# Table of formation energy, volume per atom and density for crystals of four elements

Using UPET with PET-OMAD-S, we computed formation energy, volume per atom and density for 10 crystals of four elements. The values follow. The mean atomic mass is taken from the formula rather than computed.

| crystal | mean atomic mass (u) | formation energy (eV/atom) | volume per atom (Å³) | density (g/cm³) |
|---|---|---|---|---|
| InGeBiSe4 (I-4m2) | 102 | -0.262 | 25.2 | 6.72 |
| Zn2Cd3HgTe6 (Cm) | 120 | -0.332 | 32.1 | 6.18 |
| Li2NbBiSe6 (R-3) | 79 | -0.512 | 22.0 | 5.95 |
| Ga3InB2N6 (P3m1) | 36 | -0.323 | 10.2 | 5.86 |
| Ga4SbPN2 (I-42m) | 57 | -0.073 | 16.9 | 5.64 |
| RbAg2SbTe4 (I-42m) | 117 | -0.150 | 34.5 | 5.62 |
| AlGaIn2Sb4 (Cm) | 102 | -0.081 | 31.7 | 5.33 |
| ScAlGaN3 (C2/c) | 31 | -1.154 | 9.7 | 5.24 |
| Sc2GaInN4 (R3m) | 41 | -0.977 | 13.8 | 4.97 |
| GaB2SbP2 (P3m1) | 46 | 0.022 | 16.3 | 4.66 |

Broadly, a crystal with a larger volume per atom also has a higher mean atomic mass. Compared with Zn2Cd3HgTe6, RbAg2SbTe4 has a larger volume per atom (34.5 Å³, 32.1 Å³) and still a lower mean atomic mass (117 u, 120 u). These calculations say nothing about whether all of the crystals can be made. Some are known only on paper.